# Calculated minimum direct gap, density and volume per atom for crystals that contain aluminium

Below are 8 crystals that contain aluminium. For each, minimum direct gap, density and volume per atom were computed with PBEsol+D3 in SIESTA.

```
crystal            minimum direct gap (eV)  density (g/cm³)  volume per atom (Å³)
InAlSb2 (R3m)                          0.5             5.04                31.714
Al3SbAsP (P3m1)                        0.7             3.56                24.017
Al2GaAs3 (I-4m2)                       1.4             4.21                22.885
AlGa4As4P (Cm)                         1.1             4.75                22.263
Al2InP3 (P3m1)                         2.0             3.29                21.989
AlCuSe2 (I-42d)                        1.3             4.89                21.086
Rb2NaAlF6 (Fm-3m)                      7.1             3.98                13.970
GaAlN2 (P3m1)                          2.9             4.75                10.892
```

Minimum direct gap and volume per atom run in opposite directions, as a rule. A larger minimum direct gap mostly comes with a smaller volume per atom. Al2GaAs3 breaks the tendency. With 1.4 eV, its minimum direct gap is larger than the 1.1 eV of AlGa4As4P. Its volume per atom of 22.885 Å³ is larger than the 22.263 Å³ of AlGa4As4P. The volume per atom ranges from 10.892 Å³ for GaAlN2 to 31.714 Å³ for InAlSb2.